### Computed work function and density of states near the Fermi level for a set of films with (001) faces

Using GPAW with WC, I calculated the work function and density of states near the Fermi level of 9 films with (001) faces, and these are the values. All structures come from an earlier relaxation with PBE.

| crystal | crystal structure | film | work function (eV) | DOS within 0.2 eV of the Fermi level (states/eV per atom) |
|---|---|---|---|---|
| TaC(001) | rock salt | 6.7 Å | 3.61 | 0.3 |
| HfTa2C3(001) | – | 10 Å, Ta at the surface | 4.35 | 0.4 |
| WSi2(001) | I4/mmm | 15.6 Å | 4.53 | 0.4 |
| MoSi2(001) | I4/mmm | 7.9 Å | 4.48 | 0.5 |
| CaAg(001) | Cmcm | 9.4 Å | 3.17 | 0.6 |
| LiCoAs(001) | P4/nmm | 12.3 Å | 2.91 | 0.8 |
| TiSi(001) | Pnma | 10.0 Å | 4.11 | 0.9 |
| Co(001) | fcc | 15.8 Å | 4.72 | 1.2 |
| Mo(001) | bcc | 6.3 Å | 3.92 | 1.3 |

At the top of the range in work function is Co(001) with 4.72 eV, at the bottom LiCoAs(001) with 2.91 eV. Across these crystals, the density of states near the Fermi level shows no clear dependence on the work function. The 3 crystals that contain silicon have a mean work function of 4.37 eV, the others one of 3.78 eV.